The table covers 16 crystals that contain indium. Each row gives the elastic constant C11 and Debye temperature as calculated with PBE in GPAW 26.7.0.

| crystal | C11 (GPa) | elastic Debye temperature (K) |
|---|---|---|
| In3Sb2P (I-4m2) | 77.8 | 214 |
| YIn3 (Cu3Au type) | 87.7 | 215 |
| AlIn2N3 (I-4m2) | 260.0 | 468 |
| InAs (Pa-3) | 81.5 | 231 |
| In3AsP2 (P3m1) | 99.1 | 267 |
| AlInAs2 (P-4m2) | 107.8 | 293 |
| Ga2InSb3 (I-4m2) | 79.0 | 224 |
| In4Sb3As (P-43m) | 56.5 | 196 |
| Al2InAs3 (P3m1) | 112.3 | 318 |
| Sc3InC (Pm-3m) | 215.9 | 524 |
| Li3In (Fm-3m) | 33.3 | 275 |
| AlIn2P3 (I-4m2) | 123.5 | 344 |
| In2BP3 (I-4m2) | 133.4 | 362 |
| LuIn3 (Cu3Au type) | 84.1 | 188 |
| InBSbP (P3m1) | 135.6 | 348 |
| InAlSb2 (R3m) | 79.4 | 230 |

There is a tendency for the elastic constant C11 to be higher where the Debye temperature is higher. Compare Li3In with LuIn3: at 275 K against 188 K, the Debye temperature of Li3In is higher, while its elastic constant C11 of 33.3 GPa is lower than the 84.1 GPa of LuIn3. The extremes of the elastic constant C11 are AlIn2N3 at 260.0 GPa and Li3In at 33.3 GPa.